# Computed effective electron mass and volume per atom of crystals of space group Pm

For 6 crystals of space group Pm, the effective electron mass and volume per atom were calculated with PBEsol in VASP 6.6.1 and collected in the table below.

```
crystal       electron mass (mₑ)  volume per atom (Å³)
Zn2CdHgSe2S2                0.06                 23.67
Zn6Be2TeSeS6                0.18                 19.38
HfSi2GeSn2N8                0.30                 13.52
Y7InO12                     0.85                 13.35
HfZnAl2N4                   0.32                 11.84
Si3Ge3N8                    0.38                 11.38
```

Of all entries, Zn2CdHgSe2S2 had the largest volume per atom, at 23.67 Å³, and Si3Ge3N8 the smallest, at 11.38 Å³. Where the volume per atom was larger, the effective electron mass was mostly smaller. Not every pair followed it. Y7InO12 had a larger volume per atom than HfZnAl2N4 (13.35 Å³ against 11.84 Å³), but an effective electron mass of 0.85 mₑ, which was larger than the 0.32 mₑ of HfZnAl2N4.